The table lists the mean nearest-neighbour distances of 10 crystals of space group F-43m, calculated with MS2 in VASP. Mean atomic masses are taken from the chemical formula, not calculated.

```
crystal     mean nearest-neighbour distance (Å)  mean atomic mass (u)
NaNdMgHg                                  3.261                  98.0
AlNiCuAg                                  2.565                  64.3
Al5AgTe8                                  2.694                  90.3
AlCuAgPt                                  2.653                  98.4
RbNdMgHg                                  3.546                 113.7
BaTiSnPbO6                                2.153                  60.7
KNaNiF6                                   2.005                  26.1
AlCuAgRh                                  2.625                  75.3
Li2GaAu                                   2.659                  70.1
Al5AgSe8                                  2.478                  62.5
```

A larger mean nearest-neighbour distance mostly goes with a higher mean atomic mass. The trend does not hold for Al5AgTe8 compared with AlCuAgPt. With a mean nearest-neighbour distance of 2.694 Å against 2.653 Å, Al5AgTe8 still has the lower mean atomic mass, 90.3 u against 98.4 u. Of all entries, the mean nearest-neighbour distance is largest for RbNdMgHg, at 3.546 Å, and smallest for KNaNiF6, at 2.005 Å.